Here are maximum shift of a host atom and outward shift of the neighbours for 10 point defects in crystals that contain indium. All values come from PET-OMat-S calculations run in UPET.

```
crystal	crystal structure	defect	max. shift of a host atom (Å)	mean outward shift of neighbours (Å)
Al3Ga2InP6	Cm	Ga vacancy (site 2 of 2), cell of 23 atoms	0.906	0.3
InN	rock salt	In-on-N antisite, cell of 32 atoms	0.231	0.2
Sc2Ga5InN8	P-42m	Sc-on-Ga antisite (site 2 of 2), cell of 32 atoms	0.092	0.1
YSc2Al2InN6	P1	In-on-Sc antisite (site 1 of 2), cell of 36 atoms	0.136	0.1
YSc2InN4	P2/m	N vacancy (next to 2 In, 3 Sc and 1 Y), cell of 31 atoms	0.153	0.0
YScInN3	P3m1	Y-on-In antisite, cell of 24 atoms	0.036	0.0
AlGa3In2Sb6	P3m1	Al-on-Ga antisite (site 1 of 3), cell of 36 atoms	0.006	0.0
InAg3	P-3m1	Ag vacancy (next to 9 Ag and 3 In), cell of 35 atoms	0.093	0.0
AlGaIn2P4	R3m	P vacancy (next to 1 Ga and 3 In), cell of 31 atoms	0.246	-0.1
GaInN2	P3m1	Ga-on-In antisite (site 3 of 3), cell of 36 atoms	0.191	-0.2
```

The Ga vacancy in Al3Ga2InP6 comes out with the largest outward shift of the neighbours, 0.3 Å. The smallest outward shift of the neighbours belongs to the Ga-on-In antisite in GaInN2, at -0.2 Å. We see no clear connection between maximum shift of a host atom and outward shift of the neighbours for these crystals.